# Computed Debye temperature, shear modulus and mean nearest-neighbour distance for crystals of space group Pmm2

The table gives the Debye temperature, shear modulus and mean nearest-neighbour distance of 6 crystals of space group Pmm2, all of which I computed at the PBE level using SIESTA 5.4.2.

| crystal | elastic Debye temperature (K) | shear modulus (GPa) | mean nearest-neighbour distance (Å) |
|---|---|---|---|
| RbLaSeO | 176.28 | 11.6 | 2.619 |
| LuZrHf2 | 255.51 | 53.7 | 3.176 |
| Zn2Hg2Te3S | 184.73 | 19.4 | 2.587 |
| SrCdPCl | 212.39 | 15.0 | 2.712 |
| CaCdPCl | 292.69 | 24.6 | 2.640 |
| NaZn2TlF6 | 311.83 | 28.3 | 2.183 |

Of all entries, LuZrHf2 has the largest mean nearest-neighbour distance (3.176 Å) and NaZn2TlF6 the smallest (2.183 Å). Sorting the crystals by mean nearest-neighbour distance reveals no clear pattern in the shear modulus.